The table lists the change in volume per atom and distance to the site's neighbours of 15 point defects in crystals that contain germanium, calculated with PBEsol in the unnamed plane-wave code.

```
crystal     crystal structure                                                                defect  change in volume (%)  mean distance to neighbours (Å)
ThGeTe                 I4/mmm                                                                25% Sn                  2.22                            3.074
Ge2Sn                    P3m1                                            Sb-doped, cell of 24 atoms                  1.09                            2.673
Al2Ga2GeO8               C2/m                                             N-doped, cell of 26 atoms                  0.91                            1.919
Cr3Ge                   Pm-3n                                                               8.33% V                  0.81                            2.643
Si5GeN8                    Pm                                             O-doped, cell of 42 atoms                  0.73                            1.806
V3GeN                    Cmcm                                             B-doped, cell of 30 atoms                  0.63                            2.050
Ir4SiGe3                   R3                                            Ga-doped, cell of 32 atoms                  0.46                            2.806
SiGe7                    P3m1                                            As-doped, cell of 72 atoms                  0.36                            2.482
GeSb2Te4                 R-3m                                            Sn-doped, cell of 28 atoms                  0.28                            3.062
Si2Ge                   P-3m1  Co-doped, −1.2% biaxial strain in the (0001) plane, cell of 54 atoms                 −0.13                            2.202
MgZnGeSnO6                 R3                                            Al-doped, cell of 40 atoms                 −0.33                            1.882
Pt2Ge                   P-62m                                                              8.33% Pd                 −0.41                            2.715
Si4Ge3                    R3m                                                               4.17% P                 −0.48                            2.356
Si2Ge3Sn                 P3m1                                            Al-doped, cell of 48 atoms                 −1.17                            2.444
GeTe                      R3m                                            Re-doped, cell of 54 atoms                 −1.72                            2.717
```

In these results, distance to the site's neighbours and change in volume per atom did not appear to be related in any clear way. The distance to the site's neighbours of Sb-doped Ge2Sn (2.673 Å) was close to that of Re-doped GeTe (2.717 Å). Their change in volume per atom, however, was clearly different, at 1.09 % and −1.72 %. At 2.22 %, ThGeTe with 25% Sn showed the largest change in volume per atom of the table. Re-doped GeTe showed the smallest change in volume per atom, at −1.72 %.